The table below gives the mean nearest-neighbour distance and Debye temperature of 8 crystals of three elements. I calculated all values with PET-OMat-S+D3(BJ) in UPET 0.3.1.

| crystal | mean nearest-neighbour distance (Å) | elastic Debye temperature (K) |
|---|---|---|
| Al4P3N (Amm2) | 2.14 | 564 |
| Hf5GeN8 (R-3m) | 2.08 | 391 |
| NbRuAs (half-Heusler) | 2.56 | 354 |
| Zn6TeS5 (C2) | 2.35 | 317 |
| LuNiBi (half-Heusler) | 2.73 | 274 |
| AlInSe3 (R3c) | 2.56 | 263 |
| KCdP (P4/nmm) | 2.92 | 244 |
| CsZnAs (P-6m2) | 2.91 | 208 |

As a tendency, the mean nearest-neighbour distance and the Debye temperature run in opposite directions: the crystals whose mean nearest-neighbour distance is larger mostly have a Debye temperature that is lower. The tendency does not hold for Al4P3N and Hf5GeN8. The mean nearest-neighbour distance is 2.14 Å for Al4P3N and 2.08 Å for Hf5GeN8, so it is larger for Al4P3N, whereas the Debye temperature of Al4P3N (564 K) is higher than that of Hf5GeN8 (391 K).